For 9 crystals of space group P6_3/mmc, the band gaps were calculated with mBJ, using VASP. The values are collected below. All structures used here come from an earlier relaxation with PBE. The mean atomic mass is not a calculated result. It follows directly from the formula.

```
crystal  mean atomic mass (u)  band gap (eV)
YScO3                    36.4            4.6
ScInO3                   41.6            4.1
LuInO3                   67.6            3.7
LiAgF2                   38.2            3.7
Cs2Se                   114.9            3.0
NaLiS2                   23.5            2.2
ScN                      29.5            1.5
GaCuO2                   41.3            1.2
GaInO2                   54.1            0.0
```

No crystal here has a band gap above that of YScO3, which is 4.6 eV, and none has one below that of GaInO2, which is 0.0 eV. The mean atomic masses do not follow the band gaps in any clear way in these data.